For 8 tin-doped crystals I calculated the distance to the site's neighbours and substitution energy with PBEsol, running the calculations in GPAW. The table lists the results.

| crystal | crystal structure | defect | mean distance to neighbours (Å) | substitution energy (eV) |
|---|---|---|---|---|
| MoC | NiAs type | Sn-doped, cell of 36 atoms | 2.294 | 4.35 |
| AlGa2As3 | Imm2 | Sn-doped, +0.75% biaxial strain in the (001) plane, cell of 30 atoms | 2.584 | 1.66 |
| Hf3Ge2 | P4/mbm | Sn-doped, cell of 30 atoms | 2.846 | 1.15 |
| CoGe | P2_13 | Sn-doped, cell of 32 atoms | 2.700 | 0.88 |
| SiGe3 | P3m1 | Sn-doped, cell of 36 atoms | 2.573 | 0.26 |
| Bi3SbTe3Se3 | – | Sn-doped, sheet, cell of 20 atoms | 2.953 | 0.23 |
| Ge | P6_3/mmc | Sn-doped, cell of 36 atoms | 2.599 | 0.21 |
| Si3Ge4C | R3m | Sn-doped, cell of 32 atoms | 2.521 | −0.93 |

The distance to the site's neighbours and the substitution energy appear unrelated in this set of crystals. I find the largest distance to the site's neighbours for Sn-doped Bi3SbTe3Se3 (2.953 Å) and the smallest distance to the site's neighbours for Sn-doped MoC (2.294 Å).

Defect energies in this data set refer to neutral defects, with atoms exchanged with the pure elements.